The table lists the minimum direct gap and electron affinity of 10 films with (010) faces, calculated with PBE+D3 in CP2K.

\begin{tabular}{lrrrr}
\hline
crystal & crystal structure & film & minimum direct gap (eV) & electron affinity (eV) \\
\hline
Hg3SeS2(010) & Cm & 19.0 Å & 0.167 & 5.280 \\
In3Sb2As(010) & Imm2 & 13.8 Å & 0.274 & 4.253 \\
GaIn2Sb3(010) & Imm2 & 13.5 Å & 0.281 & 4.141 \\
GeSnO4(010) & Cmmm & 10.0 Å & 0.672 & 6.508 \\
Ge2Sn(010) & Imm2 & 6.4 Å, H-capped & 0.754 & 3.616 \\
ZnHg2Te3(010) & Imm2 & 13.8 Å & 0.792 & 4.159 \\
SiGeO4(010) & Pc & 15.3 Å & 1.562 & 5.232 \\
Li2AgBr3(010) & C2/m & 18.0 Å & 2.317 & 3.407 \\
SrCO3(010) & Pnma & 10.3 Å & 3.624 & 2.381 \\
CaMgF4(010) & Cmmm & 3.6 Å & 3.743 & 3.165 \\
\hline
\end{tabular}

As a tendency, the minimum direct gap is smaller for the crystals with a larger electron affinity. The tendency fails for SiGeO4(010) and GaIn2Sb3(010). Although SiGeO4(010) has the larger electron affinity, 5.232 eV against 4.141 eV, its minimum direct gap of 1.562 eV is larger than the 0.281 eV of GaIn2Sb3(010).